Crystals that contain niobium: minimum direct gaps

This table holds calculated minimum direct gaps for 11 crystals that contain niobium. The method is r2SCAN+rVV10, and the program is VASP 6.6.1. Structures were relaxed beforehand with PBEsol. The mean atomic mass is derived from the formula alone.

```
crystal              mean atomic mass (u)  minimum direct gap (eV)
NbAlO4 (C2/m)                        30.6                    4.340
K2TaNbO6 (P4/mmm)                    44.8                    2.379
Ba3SrTaNbSe9 (P3m1)                  98.9                    0.288
LaNb2AgO7 (I-4m2)                    49.5                    1.224
Ba2ScNbO6 (P4/mmm)                   50.9                    0.983
Ba3SrTaNbO9 (P3m1)                   61.2                    3.670
NbZn2BiN4 (Pm)                       61.1                    1.324
LiNbO3 (R-3c)                        29.6                    2.954
K3NbO8 (I-42m)                       28.2                    3.412
Ba3SrTaNbS9 (P3m1)                   70.8                    0.753
Nb2O5 (I4/mmm)                       38.0                    1.419
```

The mean atomic mass is mostly lower where the minimum direct gap is larger. Ba3SrTaNbO9 and Nb2O5 break the pattern. The minimum direct gap of Ba3SrTaNbO9 is larger (3.670 eV against 1.419 eV), but its mean atomic mass is higher (61.2 u against 38.0 u). Another exception: NbAlO4 has a larger minimum direct gap than K3NbO8 (4.340 eV against 3.412 eV) and still a higher mean atomic mass (30.6 u against 28.2 u). The 8 crystals that contain oxygen have a mean minimum direct gap of 2.548 eV. The others average 0.788 eV. Minimum direct gap ranges from 0.288 eV for Ba3SrTaNbSe9 to 4.340 eV for NbAlO4. In the series Ba3SrTaNbO9 3.670 eV, Ba3SrTaNbS9 0.753 eV, Ba3SrTaNbSe9 0.288 eV, one element moves down its group and the minimum direct gap falls at each step.